### Calculated maximum zone-centre phonon frequency without LO shift, shear modulus and minimum optical phonon frequency of crystals of space group Pmmn

Listed below are 9 crystals of space group Pmmn together with their maximum zone-centre phonon frequency without LO shift, shear modulus and minimum optical phonon frequency, as calculated in UPET at the PET-OMat-S level. Bear in mind that the mean atomic mass is a property of the formula alone and not an output of the calculations.

```
crystal   max. phonon at Γ, no LO shift (cm⁻¹)  mean atomic mass (u)  shear modulus (GPa)  min. optical phonon at Γ (cm⁻¹)
WMoSi4                                  445.30                  65.4               159.85                              131
ZrTiC2                                  645.56                  40.8               154.67                              186
ScInN2                                  544.49                  46.9               100.87                              109
Li2VAlO4                                732.27                  19.5                55.39                              103
NiPdSi2                                 398.46                  55.3                52.10                               88
Co3Ag                                   245.09                  71.2                46.41                               83
Cu3Ag                                   216.96                  74.6                29.19                               72
CuAg                                    194.62                  85.7                25.11                               64
Ag2PdSn                                 161.37                 110.2                20.85                               40
```

For the shear modulus, the extremes are WMoSi4 (159.85 GPa) and Ag2PdSn (20.85 GPa), the former being the highest and the latter the lowest. The shear modulus and the minimum optical phonon frequency tend to rise together: a higher shear modulus mostly goes with a higher minimum optical phonon frequency. Compare WMoSi4 with ZrTiC2. The shear modulus is 159.85 GPa for WMoSi4 and 154.67 GPa for ZrTiC2, so WMoSi4 has the higher shear modulus, but its minimum optical phonon frequency is lower: 131 cm⁻¹ against 186 cm⁻¹. The 4 crystals that contain silver have a mean shear modulus of 30.39 GPa, the others a mean of 104.58 GPa.